## Comparing density, formation energy and lattice parameter a among crystals of space group Pm that contain phosphorus

Using SIESTA with PBE+D3(BJ), the density, formation energy and lattice parameter a were calculated for 6 crystals of space group Pm that contain phosphorus, and the results are gathered in the table.

```
crystal   density (g/cm³)  formation energy (eV/atom)  a (Å)
Al8As3P5             2.88                      -0.518  6.445
Al4As3P              3.36                      -0.467  6.549
Ga8As3P5             4.51                      -0.352  6.470
Ga4As3P              4.89                      -0.329  6.580
In4As3P              5.24                      -0.189  7.072
In8As3P5             4.97                      -0.183  6.963
```

- The largest lattice parameter a in the table belongs to In4As3P (7.072 Å), and the smallest to Al8As3P5 (6.445 Å).
- There is a general trend for the lattice parameter a to be larger where the density is higher.
- Not every crystal follows this pattern. Compare Ga8As3P5 and Al4As3P, whose density values are 4.51 g/cm³ and 3.36 g/cm³, respectively. Although the density of Ga8As3P5 is higher, its lattice parameter a (6.470 Å) is smaller than that of Al4As3P (6.549 Å).